# Computed minimum optical phonon frequency, maximum zone-centre phonon frequency without LO shift and Fermi velocity of selected crystals of two elements

The minimum optical phonon frequency, maximum zone-centre phonon frequency without LO shift and Fermi velocity of 14 crystals of two elements were calculated with r2SCAN+D3(BJ), using VASP, and are collected in the table.

```
crystal	structure	min. optical phonon at Γ (cm⁻¹)	max. phonon at Γ, no LO shift (cm⁻¹)	mean Fermi velocity (×10⁵ m/s)
TaO2	CdI2 type	316.5	593	3.049
TaS2	R3m	232.5	407	2.698
NiS2	CdI2 type	248.6	362	4.072
CuN2	fluorite	341.9	349	6.887
TiSe2	R3m	88.5	311	1.378
CuS2	R-3m	117.0	290	5.451
NbSe2	R3m	134.6	285	2.364
YCl	P-3m1	19.9	281	2.041
TiTe2	R3m	74.5	277	2.062
TiTe2	CdI2 type	103.5	275	4.051
YBr	P-3m1	21.5	227	2.013
ZrTe2	CdI2 type	104.0	218	3.937
YI	P-3m1	27.4	202	2.002
HfTe2	CdI2 type	93.2	182	3.666
```

The data show a tendency for the Fermi velocity to be higher in crystals whose minimum optical phonon frequency is higher. TaO2 and CuS2 run counter to this trend. The minimum optical phonon frequency is 316.5 cm⁻¹ for TaO2 and 117.0 cm⁻¹ for CuS2, whereas the Fermi velocity is 3.049 ×10⁵ m/s and 5.451 ×10⁵ m/s, so that the Fermi velocity of TaO2 is lower despite its higher minimum optical phonon frequency. TaS2 and TiTe2 (CdI2 type) do not follow the tendency either. The minimum optical phonon frequency of TaS2 (232.5 cm⁻¹) is higher than that of TiTe2 (CdI2 type) (103.5 cm⁻¹), and the Fermi velocity of TaS2 (2.698 ×10⁵ m/s) is nevertheless lower than that of TiTe2 (CdI2 type) (4.051 ×10⁵ m/s). For TiTe2 (CdI2 type) 4.051 ×10⁵ m/s, ZrTe2 3.937 ×10⁵ m/s, HfTe2 3.666 ×10⁵ m/s, which differ only in one element taken down a group, the Fermi velocity falls steadily. The lowest Fermi velocity in the table is that of TiSe2 (1.378 ×10⁵ m/s), and the highest Fermi velocity is that of CuN2 (6.887 ×10⁵ m/s). For the 3 crystals that contain yttrium, the Fermi velocity averages 2.019 ×10⁵ m/s. The other crystals average 3.601 ×10⁵ m/s.